## Calculated volume per atom, density and formation energy of crystals of space group Pmm2

This table collects volume per atom, density and formation energy for 17 crystals of space group Pmm2, all obtained from PET-OMAD-S calculations in UPET 0.3.1.

| crystal | volume per atom (Å³) | density (g/cm³) | formation energy (eV/atom) |
|---|---|---|---|
| Al2InBN4 | 10.5 | 4.64 | -0.37 |
| YScAl2N4 | 10.6 | 4.76 | -1.50 |
| TiNbCu6 | 12.7 | 8.54 | -0.02 |
| Ga4AsN3 | 13.6 | 6.06 | -0.34 |
| CuAg5Sn2 | 17.4 | 10.02 | -0.01 |
| HfSiSnC | 17.9 | 7.82 | 0.38 |
| AlGa3Sb2N2 | 18.4 | 5.73 | -0.06 |
| Ag3Au3Sn2 | 18.8 | 12.74 | 0.05 |
| InAg5SnSb | 19.5 | 9.52 | 0.03 |
| Ga4SbAs2N | 20.5 | 5.70 | -0.09 |
| Al7GaAs4P4 | 21.6 | 3.28 | -0.48 |
| AlGa5As6 | 22.8 | 5.02 | -0.33 |
| Ga4SbAs2P | 23.3 | 5.18 | -0.27 |
| SnPb3S4 | 25.3 | 7.12 | -0.53 |
| In4SbAs2N | 25.8 | 5.99 | 0.04 |
| AlIn3Sb3As | 31.5 | 5.34 | -0.11 |
| AlGaIn2Sb4 | 31.6 | 5.34 | -0.09 |

Of all entries, HfSiSnC has the highest formation energy (0.38 eV/atom). The lowest belongs to YScAl2N4 (-1.50 eV/atom). Sorting by formation energy shows a tendency: a higher formation energy is usually paired with a higher density. The tendency does not hold for AlIn3Sb3As and SnPb3S4. Although AlIn3Sb3As has the higher formation energy, -0.11 eV/atom against -0.53 eV/atom, its density of 5.34 g/cm³ is lower than the 7.12 g/cm³ of SnPb3S4.